Using PET-MAD-S 1.6 in UPET, the mean nearest-neighbour distance and surface energy were calculated for 10 films that contain cadmium, and the results are tabulated below.

| crystal | crystal structure | film | mean nearest-neighbour distance (Å) | surface energy (J/m²) |
|---|---|---|---|---|
| MgCd3Se2S2(010) | Cm | 6.3 Å | 2.4820 | 0.49 |
| Na2CdCl4(010) | Pbam | 11.8 Å | 2.6411 | 0.26 |
| CaZnCdSb2(11-20) | P3m1 | 6.8 Å | 2.7945 | 0.58 |
| InCd(010) | Cmmm | 4.7 Å | 3.2182 | 0.52 |
| CdTe(110) | zinc blende | 11.7 Å | 2.7977 | 0.29 |
| CdF2(110) | fluorite | 9.4 Å | 2.2898 | 0.73 |
| CdAu3(111) | Cu3Au type | 7.3 Å | 2.9481 | 0.77 |
| CsLaCdN2(100) | Cmc2_1 | 7.4 Å | 2.3847 | 0.77 |
| Zn3Cd2TeSe4(100) | Imm2 | 4.2 Å | 2.4484 | 0.31 |
| Hf4CdPd(100) | C2/m | 17.8 Å | 2.8992 | 2.79 |

In this table the mean nearest-neighbour distance and the surface energy show no clear relation. Hf4CdPd(100) has the highest surface energy (2.79 J/m²), while Na2CdCl4(010) has the lowest surface energy (0.26 J/m²).